I computed the band gaps of 10 crystals that contain antimony at the LDA level with SIESTA, and the table below summarizes the values. I took the geometries from a prior relaxation with r2SCAN+D3(BJ). I derived the mean atomic mass from the chemical formula, not from the calculations. I should add that these results say nothing about whether each crystal can actually be made. Some have not been made and exist only on paper.

| crystal | band gap (eV) | mean atomic mass (u) |
|---|---|---|
| GaSbTeSe2 (Cm) | 0.00 | 95 |
| AlB3SbN3 (Pmm2) | 0.00 | 28 |
| B7SbP8 (Pmm2) | 0.00 | 28 |
| AlB3Sb4 (C2/m) | 0.00 | 68 |
| Sb3S3O2 (I4/mmm) | 0.00 | 62 |
| GaSb3Te2Se4 (Cm) | 0.16 | 101 |
| Sb4Te3Se3 (Cm) | 0.19 | 111 |
| BiSbTe3 (P2_1/m) | 0.28 | 143 |
| BiSbTe2S (R3m) | 0.29 | 124 |
| In2SbI (P6_3mc) | 0.53 | 120 |

Crystals with a higher mean atomic mass tend to have a larger band gap as well, although the trend is not without exceptions. For BiSbTe3 and In2SbI, the trend is reversed: BiSbTe3 has the higher mean atomic mass of the two (143 u and 120 u), but the band gap of BiSbTe3 (0.28 eV) is smaller than that of In2SbI (0.53 eV). Averaged over the 3 crystals that contain boron, the band gap is 0.00 eV. For the remaining crystals, the mean is 0.21 eV.